Here are the band gaps of 6 crystals of two elements, as obtained from r2SCAN+D3(BJ) calculations with GPAW. These runs start from structures that had already been relaxed with PBEsol. Unlike the other columns, the mean atomic mass comes from the formula, not from the calculations.

| crystal | structure | mean atomic mass (u) | band gap (eV) |
|---|---|---|---|
| AlN | wurtzite | 20.49 | 4.906 |
| AlP | wurtzite | 28.98 | 2.305 |
| AlAs | wurtzite | 50.95 | 2.123 |
| AlSb | wurtzite | 74.37 | 1.410 |
| In2Te5 | I4/m | 123.95 | 1.016 |
| LaBi3 | Cu3Au type | 191.46 | 0.000 |

Of all entries, AlN has the largest band gap (4.906 eV), while the band gap of LaBi3 is smallest (0.000 eV). Here the mean atomic mass and the band gap rank the crystals in strictly reversed order, from first to last. The band gap falls steadily down the group in AlN 4.906 eV, AlP 2.305 eV, AlAs 2.123 eV, AlSb 1.410 eV.